### Table of lattice parameter a and elastic constant C11 for crystals with the zinc-blende structure

For each of 8 crystals with the zinc-blende structure, the file records the lattice parameter a and elastic constant C11 as calculated with r2SCAN+D4 using VASP.

| crystal | a (Å) | C11 (GPa) |
|---|---|---|
| BeTe | 5.6399 | 103 |
| BeS | 4.8564 | 167 |
| InN | 4.9906 | 179 |
| BeSe | 5.1498 | 136 |
| ZnTe | 6.0867 | 70 |
| AlP | 5.4558 | 140 |
| BN | 3.6065 | 828 |
| BeO | 3.7911 | 361 |

The highest elastic constant C11 in the table belongs to BN (828 GPa), and the lowest to ZnTe (70 GPa). There is a broad tendency for a higher elastic constant C11 to go with a smaller lattice parameter a.

One counter-example is InN, whose elastic constant C11 of 179 GPa is higher than the 167 GPa of BeS. Even so, its lattice parameter a is larger, at 4.9906 Å compared with 4.8564 Å. The entries BeO 361 GPa, BeS 167 GPa, BeSe 136 GPa, BeTe 103 GPa differ in a single element, taken from successive rows of one group. Going down the group, the elastic constant C11 decreases each time.